This entry covers 6 crystals of space group P4/mmm that contain bromine. Their density, volume per atom and band gap were calculated with PBEsol, using SIESTA.

```
crystal	density (g/cm³)	volume per atom (Å³)	band gap (eV)
Cs2AgBiBr6	4.80	36.7	0.0
Mg2SnPBr3	4.10	25.3	0.0
CsSnBr2Cl	4.07	36.4	0.2
KAgBr2	4.54	28.0	1.1
Na2BrCl	2.76	24.3	4.6
Li2BrCl	2.92	18.4	5.6
```

A larger volume per atom usually goes with a smaller band gap here. This is a tendency, not a strict rule. CsSnBr2Cl and Mg2SnPBr3 do not fit the tendency. The volume per atom is 36.4 Å³ for CsSnBr2Cl and 25.3 Å³ for Mg2SnPBr3. The band gap is 0.2 eV for CsSnBr2Cl and 0.0 eV for Mg2SnPBr3, so the band gap of CsSnBr2Cl is larger. The mean band gap is 3.5 eV for the 3 crystals that contain chlorine. It is 0.4 eV for the remaining ones.

These results do not settle whether each crystal can be made. Some are purely theoretical.